## Crystals of space group Fm-3m: calculated density of states near the Fermi level and Fermi velocity

Table 1 gives calculated values of density of states near the Fermi level and Fermi velocity for 8 crystals of space group Fm-3m. The calculations used PBE and were run in VASP 6.6.1. The mean atomic mass is not a calculated result. It follows directly from the chemical formula.

| crystal | DOS within 0.2 eV of the Fermi level (states/eV per atom) | mean atomic mass (u) | mean Fermi velocity (×10⁵ m/s) |
|---|---|---|---|
| Mn3Al | 1.34 | 47.9 | 1.5 |
| Fe3Ge | 0.83 | 60.0 | 2.9 |
| Fe3Pb | 0.98 | 93.7 | 3.0 |
| Fe3Sn | 0.90 | 71.6 | 3.3 |
| Li3Ge | 0.33 | 23.4 | 7.5 |
| YCd3 | 0.34 | 106.5 | 8.2 |
| LiMg3 | 0.32 | 20.0 | 10.1 |
| LiZn3 | 0.23 | 50.8 | 13.1 |

Of the crystals listed, LiZn3 has the highest Fermi velocity, at 13.1 ×10⁵ m/s. The lowest Fermi velocity belongs to Mn3Al, at 1.5 ×10⁵ m/s. Crystals with a higher Fermi velocity tend to have a lower density of states near the Fermi level. The trend does not hold for Fe3Pb relative to Fe3Ge. The Fermi velocity is higher for Fe3Pb (3.0 ×10⁵ m/s) than for Fe3Ge (2.9 ×10⁵ m/s). The density of states near the Fermi level of Fe3Pb (0.98 states/eV per atom) is nonetheless higher than that of Fe3Ge (0.83 states/eV per atom). The 3 crystals that contain lithium have a mean Fermi velocity of 10.2 ×10⁵ m/s. The remaining crystals average 3.8 ×10⁵ m/s.